The table below gives the outward shift of the neighbours and maximum shift of a host atom for 15 point defects in crystals that contain titanium, all of them calculated with GFN1-xTB in tblite 0.8.0.

```
crystal    crystal structure                                                                               defect  mean outward shift of neighbours (Å)  max. shift of a host atom (Å)
TiSeS                      –                                                  Se vacancy, sheet, cell of 35 atoms                                  0.37                            0.4
ZrTi5N6                P-3m1                                           Ti vacancy (site 1 of 3), cell of 47 atoms                                  0.10                            0.1
ZrTi4N5                 R-3m                                                         Zr vacancy, cell of 39 atoms                                  0.09                            0.1
Ti6CN5                  C2/m                                   Ti vacancy (next to 2 C and 4 N), cell of 23 atoms                                  0.08                            0.1
Ti4CN3                 Pm-3m                                   Ti vacancy (next to 2 C and 4 N), cell of 31 atoms                                  0.07                            0.1
TiC                     R-3m                   C vacancy, +3% biaxial strain in the (111) plane, cell of 31 atoms                                  0.04                            0.0
Ti3WC4                  R-3m                                                          W vacancy, cell of 31 atoms                                  0.02                            0.0
Hf2Ti6CN7             I4/mmm                                                         Hf vacancy, cell of 31 atoms                                  0.00                            0.1
HfTi3CN3                 R3m  N vacancy (site 3 of 3), +4.5% biaxial strain in the (0001) plane, cell of 31 atoms                                  0.00                            0.0
Ti5CN4                  C2/m                                      C-on-N antisite (site 2 of 2), cell of 30 atoms                                  0.00                            0.0
Ti7WC4                   R3m                                   C vacancy (next to 5 Ti and 1 W), cell of 23 atoms                                 -0.03                            0.1
Ti4CN                   Cmmm                                                          C vacancy, cell of 23 atoms                                 -0.03                            0.1
HfTi4N5                 C2/m                                  N vacancy (next to 1 Hf and 5 Ti), cell of 29 atoms                                 -0.06                            0.1
TiO                    P-62m                                                          O vacancy, cell of 35 atoms                                 -0.07                            0.2
Ti2O               CdI2 type                                                          O vacancy, cell of 26 atoms                                 -0.08                            0.1
```

Knowing the maximum shift of a host atom of a crystal here gives no clear indication of its outward shift of the neighbours. The outward shift of the neighbours ranges from -0.08 Å for the O vacancy in Ti2O to 0.37 Å for the Se vacancy in TiSeS.